Distance to the site's neighbours, maximum atomic spin moment, gap between filled and empty levels and change in volume per atom for a set of cadmium-doped crystals

We calculated the distance to the site's neighbours, maximum atomic spin moment, gap between filled and empty levels and change in volume per atom of 12 cadmium-doped crystals. The method was PBEsol, and the program was VASP.

| crystal | crystal structure | defect | mean distance to neighbours (Å) | max. spin moment of an atom (μB) | gap between filled and empty levels (eV) | change in volume (%) |
|---|---|---|---|---|---|---|
| AlGaO3 | R3c | Cd-doped, cell of 40 atoms | 2.21 | 0.1 | 0.00 | 2.1 |
| YAl3O6 | R3 | Cd-doped, cell of 40 atoms | 2.15 | 0.1 | 0.00 | 0.0 |
| AlN | wurtzite | Cd-doped, cell of 36 atoms | 2.16 | 0.1 | 0.00 | 2.6 |
| ScAlN2 | Cm | Cd-doped, +1.5% biaxial strain in the (10-10) plane, cell of 36 atoms | 2.26 | 0.2 | 0.00 | 1.4 |
| AlBiO3 | R3c | Cd-doped, cell of 40 atoms | 2.22 | 0.2 | 0.10 | 4.5 |
| Al2SiO5 | Pnma | Cd-doped, cell of 32 atoms | 2.09 | 0.2 | 0.03 | 2.4 |
| NaInF4 | R-3m | Cd-doped, cell of 24 atoms | 2.28 | 0.2 | 0.14 | 0.1 |
| ScAl4InN6 | Cm | Cd-doped, cell of 36 atoms | 2.18 | 0.2 | 0.06 | 2.5 |
| Na2SO4 | Fddd | Cd-doped, cell of 28 atoms | 2.60 | 0.4 | 0.10 | 3.4 |
| NiO | R-3m | Cd-doped, cell of 28 atoms | 2.24 | 1.3 | 0.55 | 3.4 |
| MnNiO3 | R-3 | Cd-doped, cell of 40 atoms | 2.20 | 2.5 | 0.70 | 3.1 |
| Mn3O4 | I4_1/amd | Cd-doped, cell of 28 atoms | 2.14 | 4.1 | 0.27 | 2.7 |

- Split the table in two. The 7 crystals that contain aluminium have a mean gap between filled and empty levels of 0.03 eV. The remaining ones average 0.35 eV.
- As a rule, the maximum atomic spin moment is larger where the gap between filled and empty levels is larger. The rule does not always hold.
- Among the departures from this tendency is Cd-doped NaInF4. Its gap between filled and empty levels of 0.14 eV exceeds the 0.10 eV of Cd-doped Na2SO4, whereas its maximum atomic spin moment (0.2 μB) is smaller than the 0.4 μB found for Cd-doped Na2SO4.